Computed maximum atomic spin moment and gap between filled and empty levels for a set of point defects in crystals that contain vanadium

For each of the 12 point defects in crystals that contain vanadium below, the maximum atomic spin moment and gap between filled and empty levels were calculated with HSE06, using VASP. These calculations start from structures that had already been relaxed with r2SCAN.

| crystal | crystal structure | defect | max. spin moment of an atom (μB) | gap between filled and empty levels (eV) |
|---|---|---|---|---|
| LiVMnO4 | Cmcm | 12.5% N | 4.203 | 0.12 |
| CsVBr3 | P6_3/mmc | Br vacancy, cell of 29 atoms | 2.853 | 2.34 |
| ZrVF6 | Fm-3m | Zr-on-V antisite, cell of 32 atoms | 2.694 | 0.00 |
| Mg2VBr6 | P-31m | 16.7% Se | 2.393 | 1.65 |
| LiV2O5 | Pnma | W-doped, cell of 32 atoms | 1.757 | 0.57 |
| VAg3Se3S | R3m | Cl-doped, cell of 32 atoms | 1.307 | 0.66 |
| V2O5 | Pmmn | As-doped, cell of 28 atoms | 1.150 | 0.00 |
| Mg2V2O7 | P-1 | 3.57% As | 1.049 | 1.99 |
| MgVO3 | Cmcm | Bi-doped, cell of 40 atoms | 1.031 | 2.75 |
| BiVO4 | I4_1/amd | W-doped, cell of 36 atoms | 0.504 | 0.00 |
| MgV2O6 | C2/m | Mg-on-V antisite, cell of 27 atoms | 0.419 | 3.39 |
| ScVO4 | I4_1/a | Pb-doped, cell of 24 atoms | 0.258 | 0.04 |

The gap between filled and empty levels and the maximum atomic spin moment do not appear to be related in any consistent way here. Splitting the table, the 4 crystals that contain magnesium give a mean gap between filled and empty levels of 2.44 eV, while the others give 0.47 eV.